Using the unnamed code at the PBE level, we obtained the density and volume per atom of 11 crystals that contain aluminium, as listed below. The mean atomic mass is not a calculated quantity but follows directly from the chemical formula.

```
crystal            density (g/cm³)  volume per atom (Å³)  mean atomic mass (u)
AlN2 (Pnnm)                   3.53                   8.6                  18.3
YAl2N3 (Cmc2_1)               4.04                  12.7                  30.8
AlW3 (I4/mmm)                15.14                  15.9                 144.6
TaAl5N6 (P4/mmm)              6.13                   9.0                  33.3
Al3Ni2 (P4/mbm)               4.93                  13.4                  39.7
AlSn4 (P6/mmm)                4.32                  38.6                 100.4
ZrAl3B3N (P4/mmm)             3.82                  11.9                  27.3
AlB2Sb3 (P6/mmm)              5.66                  20.2                  69.0
Al2B3N5 (I4/mmm)              3.78                   6.9                  15.6
KAlPb3 (P6_3/mmc)             6.97                  32.8                 137.5
AlSn (WC type)                4.77                  25.4                  72.8
```

Of all entries, AlSn4 has the largest volume per atom (38.6 Å³) and Al2B3N5 the smallest (6.9 Å³). A larger volume per atom is, for most entries, accompanied by a higher mean atomic mass. Exceptions do occur. AlSn4 has a larger volume per atom than AlW3 (38.6 Å³ against 15.9 Å³), yet its mean atomic mass is lower (100.4 u against 144.6 u). Separating the 5 crystals that contain nitrogen from the rest gives mean volumes per atom of 9.8 Å³ and 24.4 Å³, respectively.